# The volume per atom, density and formation energy of crystals of space group I-4m2

The entries in the table are the volume per atom, density and formation energy of 13 crystals of space group I-4m2, computed with AM05 in VASP. A note on the mass column. No calculation is needed for it. It comes from the chemical formula alone.

| crystal | volume per atom (Å³) | mean atomic mass (u) | density (g/cm³) | formation energy (eV/atom) |
|---|---|---|---|---|
| GeSb2S4 | 22.56 | 63.48 | 4.7 | -0.1269 |
| TaWMo2Si8 | 13.46 | 65.11 | 8.0 | -0.5866 |
| AlCuPt2 | 13.80 | 120.17 | 14.5 | -0.5451 |
| AlCuAu2 | 14.86 | 121.12 | 13.5 | -0.2848 |
| GeSb2Se4 | 25.54 | 90.29 | 5.9 | -0.1704 |
| VWMo2Si8 | 13.01 | 54.28 | 6.9 | -0.6042 |
| BaMgGa3 | 23.08 | 74.16 | 5.3 | -0.3984 |
| GeBi2Te4 | 32.68 | 143.00 | 7.3 | -0.0574 |
| Ga3SbAs2 | 24.69 | 80.13 | 5.4 | -0.2361 |
| TiWMo2Si8 | 13.30 | 54.02 | 6.7 | -0.5984 |
| AlGa4Sb5 | 28.92 | 91.47 | 5.3 | -0.1218 |
| GeSb2Te4 | 30.92 | 118.08 | 6.3 | -0.0106 |
| BaMgAl3 | 24.45 | 48.52 | 3.3 | -0.1512 |

The formation energy and the volume per atom tend to rise together in this table. A crystal with a higher formation energy will most often have a larger volume per atom. A few may break the pattern. The trend does not hold for every pair. Compare GeSb2S4 with Ga3SbAs2. The formation energy of GeSb2S4 is -0.1269 eV/atom, that of Ga3SbAs2 is -0.2361 eV/atom. But the volume per atom of GeSb2S4 is smaller, at 22.56 Å³ against 24.69 Å³.

Now follow one group of the periodic table: GeSb2S4 -0.1269 eV/atom, GeSb2Se4 -0.1704 eV/atom, GeSb2Te4 -0.0106 eV/atom. Only one element changes, moving down the group. The formation energy does not rise or fall all the way. For GeSb2Te4 the formation energy is -0.0106 eV/atom. No crystal in the table goes above that. For VWMo2Si8 it is -0.6042 eV/atom, and none goes below.